### Mean nearest-neighbour distances of crystals of space group P2_1/c

PET-OMat-S calculations performed in UPET 0.3.1 provide the mean nearest-neighbour distances of the 10 crystals of space group P2_1/c collected here. The mean atomic mass listed in the table is obtained from the formula and does not depend on the calculations.

```
crystal,mean nearest-neighbour distance (Å),mean atomic mass (u)
NaNiO2,2.0202,28.4
Y2Si2O7,1.7554,31.5
NbInO4,2.0336,45.3
ZrS2,2.5518,51.8
Sr2ZnWO6,2.0880,52.0
CoAs2,2.3420,69.6
TaNO,2.0386,70.3
RhAs2,2.4640,84.3
Rb2SrPbBr6,3.1417,94.5
IrAs2,2.4698,114.0
```

No crystal in the table exceeds the mean nearest-neighbour distance of Rb2SrPbBr6 (3.1417 Å), and none falls below that of Y2Si2O7 (1.7554 Å). Mean nearest-neighbour distance and mean atomic mass are positively correlated in this set: crystals whose mean nearest-neighbour distance is larger mostly have a higher mean atomic mass. ZrS2 and TaNO run counter to this tendency. With 2.5518 Å, ZrS2 has a larger mean nearest-neighbour distance than TaNO with 2.0386 Å, but a lower mean atomic mass: 51.8 u compared with 70.3 u.